**Young's modulus and lattice parameter a computed for crystals of space group Fm-3m that contain oxygen**

For 13 crystals of space group Fm-3m that contain oxygen, Young's modulus and lattice parameter a were calculated with r2SCAN using VASP. The results are given below.

\begin{tabular}{lrr}
\hline
crystal & Young's modulus (GPa) & a (Å) \\
\hline
Ba2YBiO6 & 189.5 & 8.6100 \\
Ba2BiPO6 & 194.7 & 8.1555 \\
Sr2FeBiO6 & 196.6 & 8.1191 \\
Sr2LuFeO6 & 215.3 & 7.9760 \\
Ba2GaOsO6 & 233.3 & 8.0161 \\
BaCaSn2O6 & 250.3 & 8.1616 \\
NbAlPb2O6 & 253.4 & 7.8456 \\
CaNb2O6 & 264.2 & 7.9435 \\
Ba2HfTiO6 & 278.7 & 8.1552 \\
BaGe2PbO6 & 293.4 & 7.7653 \\
SrCaTi2O6 & 296.1 & 7.7733 \\
SrGe2PbO6 & 313.8 & 7.6555 \\
CaGe2PbO6 & 317.5 & 7.5912 \\
\hline
\end{tabular}

The largest lattice parameter a in the table belongs to Ba2YBiO6 (8.6100 Å), the smallest to CaGe2PbO6 (7.5912 Å). In general, where the lattice parameter a is larger, the Young's modulus is lower. BaCaSn2O6 and Sr2FeBiO6 deviate from this tendency. BaCaSn2O6 has the larger lattice parameter a of the two (8.1616 Å against 8.1191 Å), yet its Young's modulus is higher than that of Sr2FeBiO6 (250.3 GPa against 196.6 GPa). Of the crystals in the table, 3 contain bismuth. Their mean lattice parameter a is 8.2949 Å, compared with 7.8883 Å for the others.

These results do not establish that all listed crystals can be made, and some of them exist only on paper.